**Band gap and effective electron mass of crystals that contain nitrogen**

The band gap and effective electron mass shown below were not measured but calculated, with SCAN in GPAW, for 9 crystals that contain nitrogen. For these calculations we started from crystal structures that had been relaxed with PBE. One column needs no calculation at all: the mean atomic mass comes straight from the formula of each crystal.

| crystal | band gap (eV) | mean atomic mass (u) | electron mass (mₑ) |
|---|---|---|---|
| AlGa2AsPN (C222_1) | 1.062 | 47.7 | 0.12 |
| MgGeN2 (P3m1) | 0.346 | 31.2 | 0.12 |
| AlGaInN3 (Cm) | 1.621 | 42.3 | 0.18 |
| ScInN2 (P3m1) | 1.633 | 46.9 | 0.21 |
| Al5GaN6 (P31m) | 4.239 | 24.1 | 0.29 |
| NaCNO (R3m) | 4.817 | 16.3 | 0.64 |
| Na2LiC3N3O3 (Cm) | 4.917 | 14.9 | 0.64 |
| LiCNO (R3m) | 5.203 | 12.2 | 0.67 |
| NaNO2 (Imm2) | 2.862 | 17.2 | 2.98 |

It can also help to split the table into groups. The 3 crystals that contain sodium have a mean effective electron mass of 1.42 mₑ, while the rest have a mean of 0.27 mₑ. The band gap and the effective electron mass generally go up together here: where the band gap is larger, the effective electron mass is usually larger too. An exception can be found in Na2LiC3N3O3 and NaNO2. With 4.917 eV, Na2LiC3N3O3 has a larger band gap than NaNO2 with 2.862 eV, yet its effective electron mass (0.64 mₑ) is smaller than the effective electron mass of NaNO2 (2.98 mₑ).